Here are 7 crystals that contain titanium with their effective electron mass and band gap, calculated with LDA+U using SIESTA 5.4.2. All structures had been relaxed beforehand with r2SCAN.

| crystal | electron mass (mₑ) | band gap (eV) |
|---|---|---|
| Sr2HfTiO6 (Amm2) | 1.83 | 2.816 |
| TiO2 (P6_3/mmc) | 1.12 | 3.614 |
| Sr2HfTiO6 (I4/m) | 0.72 | 2.892 |
| Sr3HfTiO7 (I4mm) | 0.71 | 2.125 |
| BaSrHfTiO6 (Pmm2) | 0.63 | 2.724 |
| ZrTiPb2O6 (Amm2) | 0.35 | 2.713 |
| ZrTiPb2O6 (Pmm2) | 0.32 | 2.311 |

TiO2 has the largest band gap in the table, at 3.614 eV, and Sr3HfTiO7 the smallest, at 2.125 eV. On the whole, the effective electron mass rises with the band gap in this table. Compare ZrTiPb2O6 (Amm2) with Sr3HfTiO7. The band gap of ZrTiPb2O6 (Amm2) is larger (2.713 eV against 2.125 eV), and still its effective electron mass of 0.35 mₑ is smaller than that of Sr3HfTiO7, which is 0.71 mₑ.